**Table of mean nearest-neighbour distance and surface energy for films that contain titanium**

This table contains calculated values of mean nearest-neighbour distance and surface energy for 14 films that contain titanium. The calculations used SevenNet-0 and were carried out in SevenNet.

```
crystal	crystal structure	film	mean nearest-neighbour distance (Å)	surface energy (J/m²)
Ti2Mo2CN(100)	Imm2	8.4 Å	2.0490	1.8
TiRuO4(010)	Cmmm	13.3 Å	1.9100	0.6
Mg2Ti3O8(100)	C2/m	4.9 Å	1.9021	0.8
Ti2O(11-20)	CdI2 type	7.4 Å	2.0453	1.6
TiVO4(010)	Cmmm	13.0 Å	1.8694	0.4
TiMoN2(10-10)	P-3m1	7.4 Å	2.0666	1.2
TiReSi(10-10)	P-62m	13.8 Å	2.5115	1.9
TiGe2O6(001)	C2	17.6 Å	1.7632	0.4
TiSiO4(100)	Cmmm	9.4 Å	1.7929	0.7
TiO(100)	C2/m	7.9 Å	2.0256	1.2
TiAl2CoNi2(11-20)	P3m1	8.2 Å	2.4333	1.4
Sr2TiO4(100)	I4/mmm	7.7 Å	2.0853	0.9
La2MgTiO6(010)	P2_1/c	5.7 Å	2.0021	0.9
HfTi4N4(001)	I4/m	6.3 Å	2.0551	1.5
```

The data show a tendency for a higher surface energy to go with a larger mean nearest-neighbour distance. Compare Ti2O(11-20) (surface energy 1.6 J/m², mean nearest-neighbour distance 2.0453 Å) with Sr2TiO4(100) (surface energy 0.9 J/m², mean nearest-neighbour distance 2.0853 Å). Here the crystal with the higher surface energy has the smaller mean nearest-neighbour distance. Another exception occurs for Ti2Mo2CN(100) relative to TiAl2CoNi2(11-20). Surface energy: 1.8 J/m² for Ti2Mo2CN(100), 1.4 J/m² for TiAl2CoNi2(11-20), so the surface energy of Ti2Mo2CN(100) is higher. Mean nearest-neighbour distance: 2.0490 Å for Ti2Mo2CN(100), 2.4333 Å for TiAl2CoNi2(11-20), so the mean nearest-neighbour distance of Ti2Mo2CN(100) is smaller. Averaged over the 9 crystals that contain oxygen, the surface energy is 0.8 J/m². Averaged over the rest, it is 1.6 J/m².